**Computed elastic constant C13, Debye temperature, elastic constant C33 and longitudinal speed of sound of selected crystals of four elements**

This brief collects calculated values of elastic constant C13, Debye temperature, elastic constant C33 and longitudinal speed of sound for 11 crystals of four elements. All calculations were done with PET-OMat-S in UPET.

```
crystal             C13 (GPa)  elastic Debye temperature (K)  C33 (GPa)  longitudinal speed of sound (km/s)
Cd2HgTe2Se (I-4m2)      31.44                         156.72         46                                 3.0
Zn4CdSe3S2 (R3m)        33.63                         268.92        108                                 4.4
AlInAsP (P3m1)          31.41                         319.29        130                                 5.0
Al4GaIn7N12 (P3m1)      73.73                         482.98        298                                 6.4
HfTaSiC (R3m)          136.80                         266.57        286                                 4.6
Zr2VMn4W (R-3m)        143.53                         366.34        234                                 5.3
Nb4V2C3N3 (P3m1)       191.91                         596.69        432                                 7.6
TaRuCN (P3m1)          185.38                         307.07        522                                 5.1
Ca2GaAgSe4 (I-42m)      33.88                         142.54         48                                 3.5
Mg5CdTe5Se (P31m)       24.07                         187.82         60                                 3.7
NaAg2PS4 (I-42m)        32.83                         243.98         48                                 4.2
```

On the whole, the longitudinal speed of sound and the Debye temperature rise together: a higher longitudinal speed of sound mostly goes with a higher Debye temperature. Compare HfTaSiC with Zn4CdSe3S2: the longitudinal speed of sound is 4.6 km/s for HfTaSiC and 4.4 km/s for Zn4CdSe3S2, so HfTaSiC has the higher longitudinal speed of sound. Its Debye temperature, however, is lower, 266.57 K against 268.92 K. Of the crystals listed, 3 contain nitrogen. Their mean longitudinal speed of sound is 6.4 km/s, compared with 4.2 km/s for the others.